## Crystals that contain tin: Poisson's ratio, maximum zone-centre phonon frequency without LO shift and shear modulus

The table lists Poisson's ratio, maximum zone-centre phonon frequency without LO shift and shear modulus for 10 crystals that contain tin, all computed with r2SCAN in the unnamed code.

| crystal | Poisson's ratio | max. phonon at Γ, no LO shift (cm⁻¹) | shear modulus (GPa) |
|---|---|---|---|
| Si4SnC5 (I-4m2) | 0.1805 | 896 | 167 |
| GeSnO4 (P2_1/c) | 0.2779 | 803 | 131 |
| BaSnO3 (cubic perovskite) | 0.2334 | 617 | 103 |
| SrCaSn2O6 (P4/mmm) | 0.2591 | 809 | 97 |
| Mg2SnO4 (Imma) | 0.2816 | 656 | 75 |
| BaZr2SnO6 (Pmm2) | 0.2916 | 697 | 64 |
| GeSn4C3 (P-43m) | 0.2449 | 527 | 64 |
| Sn3N4 (P6_3/m) | 0.3618 | 777 | 38 |
| SiSn (rock salt) | 0.3304 | 185 | 28 |
| CdSnAs2 (I-42d) | 0.2990 | 226 | 26 |

Where the shear modulus is higher, the maximum zone-centre phonon frequency without LO shift is mostly higher as well. Compare BaSnO3 and Sn3N4: the shear modulus of BaSnO3 is higher (103 GPa against 38 GPa), while its maximum zone-centre phonon frequency without LO shift is lower (617 cm⁻¹ against 777 cm⁻¹).